Below: band gaps for 10 crystals that contain oxygen, as calculated with revPBE in Quantum ESPRESSO 7.5. The crystal structures had been relaxed with PBEsol before these calculations. The mean atomic mass was added from the formula and did not come from the calculations.

| crystal | mean atomic mass (u) | band gap (eV) |
|---|---|---|
| HfTiPb2O6 (P4/mmm) | 74 | 1.7 |
| Ba2CaOsO6 (Fm-3m) | 60 | 0.0 |
| NbWO4 (Cmmm) | 57 | 0.0 |
| Zr2HfTiO8 (P-4m2) | 45 | 2.4 |
| ZrO2 (Pbcn) | 41 | 3.9 |
| SrLi2TaNbO7 (Cmmm) | 41 | 2.0 |
| Li2TaNbO6 (C2) | 38 | 3.9 |
| MgSnO3 (R-3) | 38 | 2.9 |
| SiGeO4 (Cmmm) | 27 | 3.2 |
| TiSiO4 (P6_3mc) | 23 | 4.1 |

The table showed a tendency for the mean atomic mass to be lower in crystals whose band gap was larger. Against this tendency, the mean atomic mass of ZrO2 (41 u) was higher than that of MgSnO3 (38 u), even though ZrO2 had the larger band gap (3.9 eV against 2.9 eV).